# Calculated density, volume per atom and shear modulus for crystals of space group P4/mmm

Here are calculated density, volume per atom and shear modulus for 9 crystals of space group P4/mmm. The calculations were done with r2SCAN in the unnamed code.

\begin{tabular}{lrrr}
\hline
crystal & density (g/cm³) & volume per atom (Å³) & shear modulus (GPa) \\
\hline
YAlN2 & 4.94 & 12.08 & 143.20 \\
YGaN2 & 6.15 & 12.60 & 113.93 \\
YInN2 & 6.99 & 13.76 & 111.46 \\
CdCo2Si & 8.69 & 12.34 & 89.63 \\
Al4Ni3Rh & 6.60 & 12.16 & 77.10 \\
Li5TiAs2N & 3.32 & 13.70 & 52.79 \\
AgPt & 15.53 & 16.19 & 44.54 \\
Sn2AsP & 6.30 & 22.61 & 38.55 \\
CaSn3SeS3 & 4.75 & 24.97 & 31.78 \\
\hline
\end{tabular}

Shear modulus ranges from 31.78 GPa for CaSn3SeS3 up to 143.20 GPa for YAlN2. Sorting by shear modulus puts the crystals roughly, but not exactly, in order of falling volume per atom. One case against the trend: for YGaN2 the shear modulus is 113.93 GPa and the volume per atom is 12.60 Å³, for Al4Ni3Rh the shear modulus is 77.10 GPa and the volume per atom is 12.16 Å³. The higher shear modulus here comes with the larger volume per atom.